I calculated the product of resistivity and mean free path and shear modulus of 11 crystals that contain niobium with PBEsol in VASP 6.6.1. The results are in the table.

| crystal | resistivity × mean free path (×10⁻¹⁶ Ω m²) | shear modulus (GPa) |
|---|---|---|
| NbTe2 (CdI2 type) | 15.38 | 30.00 |
| TaNbAg2 (P4/mmm) | 6.75 | 39.66 |
| TaNb (P4/nmm) | 4.45 | 52.57 |
| Nb3AlRu2 (P4/mmm) | 10.59 | 74.51 |
| NbVMo2 (P4/mmm) | 6.14 | 84.42 |
| NbAlCoCu (P4mm) | 11.40 | 85.11 |
| NbMo3 (Immm) | 7.41 | 111.68 |
| NbW3 (P4/mmm) | 9.06 | 130.00 |
| HfNb2N3 (I4/mmm) | 6.36 | 134.54 |
| NbCo2Rh (P4/mmm) | 9.03 | 148.97 |
| NbWSi4 (Cmmm) | 17.30 | 167.45 |

The shear modulus is highest for NbWSi4 (167.45 GPa) and lowest for NbTe2 (30.00 GPa). In this table the product of resistivity and mean free path and the shear modulus show no clear relation.